Crystals that contain zinc and their calculated Young's modulus, formation energy and Debye temperature

The table lists the Young's modulus, formation energy and Debye temperature of 14 crystals that contain zinc, all calculated with PET-OMAD-S in UPET 0.3.1.

```
crystal              Young's modulus (GPa)  formation energy (eV/atom)  elastic Debye temperature (K)
Li6ZnS4 (P6_3mc)                     34.91                      −1.217                         319.65
Mg3ZnW4N8 (C2/m)                    418.77                      −0.926                         621.47
LaZnGaPt (R3m)                       56.78                      −0.740                         180.57
Zn3Cd3Se5S (P3m1)                    53.25                      −0.614                         220.24
Zn2Cd2TeSe3 (R3m)                    50.39                      −0.539                         204.89
ZnCd2HgSe2S2 (P3m1)                  47.30                      −0.521                         196.46
Li4Zn4As3P (P-43m)                  106.52                      −0.514                         401.12
ZnCdBi4S8 (I-4)                      52.07                      −0.427                         206.60
ZnHgSiSe4 (I-4)                      51.83                      −0.421                         210.80
CaZn2SbN (Pmmm)                     107.39                      −0.305                         344.68
ZnSnAs2 (Ama2)                       72.96                      −0.134                         256.74
ZnCuAgSnTe4 (Aem2)                   40.50                      −0.133                         169.97
ZnGaCu (Pmmm)                        90.55                      −0.013                         293.14
Zn2PbN2 (P-3m1)                     132.04                       0.258                         331.46
```

A higher Young's modulus usually comes with a higher Debye temperature here, with some exceptions. LaZnGaPt breaks this: its Young's modulus is higher than that of Li6ZnS4, 56.78 GPa against 34.91 GPa, yet its Debye temperature is lower, 180.57 K against 319.65 K. Averaged over the 3 crystals that contain nitrogen, the Debye temperature is 432.54 K, against 241.83 K for the rest. The Debye temperature spans from ZnCuAgSnTe4, at 169.97 K, to Mg3ZnW4N8, at 621.47 K.